Calculated defect formation energy, maximum shift of a host atom and outward shift of the neighbours of point defects in crystals that contain nitrogen

Calculations with SevenNet-0, carried out in SevenNet 0.13.0, provide the defect formation energy, maximum shift of a host atom and outward shift of the neighbours of the 9 point defects in crystals that contain nitrogen listed below.

| crystal | crystal structure | defect | defect formation energy (eV) | max. shift of a host atom (Å) | mean outward shift of neighbours (Å) |
|---|---|---|---|---|---|
| Al2GaIn3N6 | P3m1 | Al-on-In antisite (site 3 of 3), cell of 36 atoms | −3.205 | 0.283 | −0.217 |
| AlInSbN | P3m1 | N vacancy (next to 1 Al), cell of 31 atoms | 0.663 | 0.284 | −0.284 |
| Ga2In2AsN3 | Pm | N vacancy (site 3 of 3), cell of 31 atoms | 0.784 | 0.412 | −0.092 |
| Ta4Nb2CN5 | Pm | N vacancy (site 3 of 5), cell of 23 atoms | 1.830 | 0.454 | −0.019 |
| YScN2 | C2/m | N vacancy (next to 2 Sc and 4 Y), cell of 23 atoms | 3.765 | 0.179 | 0.088 |
| SiGeN2O | P2_1 | O vacancy, cell of 29 atoms | 4.963 | 0.412 | −0.224 |
| Sc5InN6 | P-3m1 | Sc vacancy (site 1 of 3), cell of 35 atoms | 7.126 | 0.172 | 0.166 |
| ScGaIn2N4 | P3m1 | Sc vacancy, cell of 31 atoms | 9.066 | 0.324 | 0.226 |
| Si5GeN8 | Pm | Si vacancy (site 2 of 5), cell of 27 atoms | 11.024 | 0.114 | 0.044 |

In general, crystals with a larger outward shift of the neighbours also have a higher defect formation energy, although the relation is not strict. One exception is the N vacancy in Ga2In2AsN3, compared with the O vacancy in SiGeN2O. Although the outward shift of the neighbours of the N vacancy in Ga2In2AsN3 is larger (−0.092 Å against −0.224 Å), its defect formation energy (0.784 eV) is lower than that of the O vacancy in SiGeN2O (4.963 eV). A mean defect formation energy of 6.652 eV is obtained for the 3 crystals that contain scandium, against 2.676 eV for all others. Only neutral defects are considered here. Atoms added or removed are exchanged with the pure elements.